**Summary of band gap and lattice parameter c in crystals of space group Cmmm that contain bromine**

For 12 crystals of space group Cmmm that contain bromine, band gap and lattice parameter c were calculated with PBE+D3(BJ) in VASP 6.6.1 and are tabulated below.

```
crystal	band gap (eV)	c (Å)
GaAuBr4	0.000	3.87
SbBr4	0.000	3.97
OsI2Br2	0.000	3.96
TiBr2Cl2	0.301	4.80
TiH2Br2	0.382	3.70
TiBr2F2	0.541	3.91
LiGaBr4	1.117	3.83
LiInBr4	1.508	4.01
LiScBr4	2.066	3.89
NaAlBr4	2.181	3.85
LiAlBr4	2.395	3.75
HfBr2F2	2.422	4.13
```

In this set, the band gap does not follow the lattice parameter c in any clear way. Crystals that contain lithium (4 in all) average 1.772 eV in band gap, against 0.728 eV for the remaining ones.